Calculated density and lattice parameter b of crystals of space group Pc

Calculated values of the density and lattice parameter b are presented for 6 crystals of space group Pc. The calculations were carried out with SIESTA 5.4.2 at the WC level.

| crystal | density (g/cm³) | b (Å) |
|---|---|---|
| Zn2SiSnN4 | 5.809 | 6.5568 |
| Zn2SiGeN4 | 5.470 | 6.3614 |
| ZrHfSe4 | 7.248 | 6.3019 |
| HfVO4 | 7.790 | 4.8571 |
| AlGa2InAs2N2 | 5.379 | 7.3543 |
| Ba2Se3S | 4.806 | 4.8146 |

Within this set, the lattice parameter b shows no evident dependence on the density. The density is highest for HfVO4, at 7.790 g/cm³, and lowest for Ba2Se3S, at 4.806 g/cm³. Among the 3 crystals that contain nitrogen, the mean density is 5.553 g/cm³. The remaining crystals have a mean of 6.615 g/cm³.